Below are 14 crystals that contain aluminium with their volume per atom, density and formation energy, all computed with PBEsol using VASP 6.6.1.

```
crystal              volume per atom (Å³)  density (g/cm³)  formation energy (eV/atom)
Al5GaN6 (P3m1)                     10.631              3.8                      -1.349
Al4Ga2SbAs5 (P3m1)                 23.882              4.3                      -0.307
ScAl8Co4 (I4/mmm)                  13.538              4.7                      -0.530
Al3Te2S (P-3m1)                    21.579              4.7                      -0.299
Sr5AlIn4 (P4/mmm)                  31.544              4.9                      -0.379
Al2GaSb2N (Cm)                     20.969              5.0                      -0.219
AlGaIn3As4P (Cm)                   25.333              5.1                      -0.264
Sc3Al2InN6 (C2/m)                  10.590              5.1                      -1.341
MgAl2SnO6 (R32)                     9.566              5.1                      -2.528
AlTlP2 (R3m)                       23.495              5.2                      -0.137
AlGa7Sb3As5 (Pm)                   24.825              5.2                      -0.228
YAl2InN4 (I-4m2)                   11.126              5.9                      -0.922
Al8Co3Ru5 (Pmmm)                   12.525              7.4                      -0.626
Ta3Al3C5 (P6_3/mmc)                11.009              9.4                      -0.322
```

In this table, a larger volume per atom usually comes with a higher formation energy. Not every pair fits. Although the volume per atom of Sr5AlIn4 is larger than that of Al2GaSb2N (31.544 Å³, 20.969 Å³), its formation energy, -0.379 eV/atom, is lower than the -0.219 eV/atom of Al2GaSb2N. Averaged over the 3 crystals that contain arsenic, the volume per atom is 24.680 Å³, against 16.052 Å³ for the rest. The volume per atom ranges from 9.566 Å³ for MgAl2SnO6 to 31.544 Å³ for Sr5AlIn4.